## Results for films with (010) faces that contain selenium: surface energy, ionisation energy and band gap

The table lists the surface energy, ionisation energy and band gap of 9 films with (010) faces that contain selenium. All values were calculated with PBEsol in SIESTA.

```
crystal          crystal structure    film  surface energy (J/m²)  ionisation energy (eV)  band gap (eV)
GaAgSeS(010)                    Cc  12.3 Å                  0.405                    5.75          1.472
Mg2ZnHgSe4(010)                 Cm  10.5 Å                  0.409                    5.86          1.900
Ga2Se3(010)                     Cc  11.7 Å                  0.426                    5.32          1.314
Cu2GeSe3(010)                   Cc  11.7 Å                  0.449                    5.00          0.230
PdSeS(010)                  P2_1/c   5.8 Å                  0.491                    5.20          0.537
Mg3Se2S(010)                Cmc2_1   7.2 Å                  0.531                    6.32          2.954
HfPt2TeSe5(010)                 Cm   3.8 Å                  0.636                    5.34          0.487
TaSeN(010)                  P2_1/c   5.7 Å                  0.961                    6.01          0.489
SiSe2O6(010)                P2_1/c   6.5 Å                  1.014                    7.35          2.299
```

The ionisation energy is highest for SiSe2O6(010) and lowest for Cu2GeSe3(010). The values are 7.35 eV and 5.00 eV. Crystals with a larger band gap mostly have a higher ionisation energy as well. GaAgSeS(010) and TaSeN(010) break the tendency. With 1.472 eV, the band gap of GaAgSeS(010) is larger than the 0.489 eV of TaSeN(010). Its ionisation energy, 5.75 eV, is lower than the 6.01 eV of TaSeN(010).